# Films that contain arsenic with their computed work function and density of states near the Fermi level

For 6 films that contain arsenic, the table gives the work function and density of states near the Fermi level. These are calculated values, obtained with PBE in PySCF 2.15.1.

| crystal | crystal structure | film | work function (eV) | DOS within 0.2 eV of the Fermi level (states/eV per atom) |
|---|---|---|---|---|
| Ba2AlAs(010) | Amm2 | 12.7 Å | 2.7 | 0.8 |
| LaAs(110) | rock salt | 11.0 Å | 3.2 | 0.3 |
| AgAs2(001) | Pnnm | 6.8 Å | 4.1 | 0.3 |
| PdAs2(001) | Pa-3 | 9.1 Å | 4.7 | 0.5 |
| W3Si4As2(001) | – | 12 Å, As at the surface | 4.9 | 0.7 |
| AlAs(001) | rock salt | 8.0 Å | 5.0 | 0.6 |

Knowing the density of states near the Fermi level of a crystal here tells you little about its work function, because the two do not track each other in any clear way.